For 10 point defects in crystals that contain sulfur, the maximum shift of a host atom and maximum gap near the Fermi level were calculated with r2SCAN using VASP. The results are collected in the following table.

| crystal | crystal structure | defect | max. shift of a host atom (Å) | max. gap near the Fermi level (eV) |
|---|---|---|---|---|
| Zn3SeS2 | C222_1 | S vacancy (site 2 of 2), cell of 23 atoms | 0.664 | 2.16 |
| HgPbS2 | R3m | Hg-on-Pb antisite, cell of 28 atoms | 0.385 | 1.15 |
| Sr2SnS4 | Ama2 | Sr vacancy (8-fold site), cell of 27 atoms | 0.488 | 2.79 |
| Pb4TeSe2S | C2/m | S vacancy, cell of 31 atoms | 0.071 | 0.38 |
| ZnCd3S4 | Cm | Zn-on-Cd antisite (site 1 of 3), cell of 32 atoms | 0.190 | 1.75 |
| FeS2 | Pnnm | Fe vacancy, cell of 23 atoms | 0.085 | 0.63 |
| ZnCd2SeS2 | P3m1 | Cd vacancy (next to 1 S and 3 Se), cell of 23 atoms | 0.252 | 1.45 |
| GeSnSeS | R3m | Ge vacancy, cell of 27 atoms | 0.145 | 0.44 |
| MgZnCd2S4 | P3m1 | Cd vacancy (site 1 of 2), cell of 31 atoms | 0.188 | 2.13 |
| KLi2PS4 | I-42m | S-on-P antisite, cell of 32 atoms | 0.095 | 1.16 |

The largest maximum gap near the Fermi level in the table belongs to the Sr vacancy in Sr2SnS4, at 2.79 eV. The smallest belongs to the S vacancy in Pb4TeSe2S, at 0.38 eV. A larger maximum shift of a host atom generally goes together with a larger maximum gap near the Fermi level in this table. The Hg-on-Pb antisite in HgPbS2 and the Cd vacancy in MgZnCd2S4 run against this tendency. The Hg-on-Pb antisite in HgPbS2 has the larger maximum shift of a host atom of the two (0.385 Å against 0.188 Å), yet its maximum gap near the Fermi level is smaller (1.15 eV against 2.13 eV). Of the crystals in the table, 4 contain zinc. Their mean maximum gap near the Fermi level is 1.87 eV, while that of the other crystals is 1.09 eV.